Here we turn to 7 crystals of space group R32. Their lattice parameter a, heat capacity at 300 K and transverse speed of sound, as listed in the table, come from calculations with PET-OMAD-S performed in UPET.

```
crystal   a (Å)  isobaric heat capacity at 300 K (J/(K·mol of atoms))  transverse speed of sound (km/s)
TaNb2N3  5.0819                                                 19.03                               4.3
Mo3PC2   5.2070                                                 19.30                               4.5
TaV2N3   4.8483                                                 17.85                               4.8
Mo3P2C   5.3795                                                 20.48                               4.1
TaW2N3   4.9808                                                 20.23                               3.1
Ni3S2    5.6359                                                 22.32                               3.1
Ni3Se2   5.9406                                                 23.57                               2.6
```

Of the crystals listed, TaV2N3 has the highest transverse speed of sound, at 4.8 km/s, and Ni3Se2 the lowest, at 2.6 km/s. A higher transverse speed of sound generally goes along with a lower heat capacity at 300 K in this table. The tendency is not without exceptions. Thus Mo3PC2 has a higher transverse speed of sound than TaNb2N3 (4.5 km/s against 4.3 km/s), yet its heat capacity at 300 K is higher: 19.30 J/(K·mol of atoms) compared with 19.03 J/(K·mol of atoms).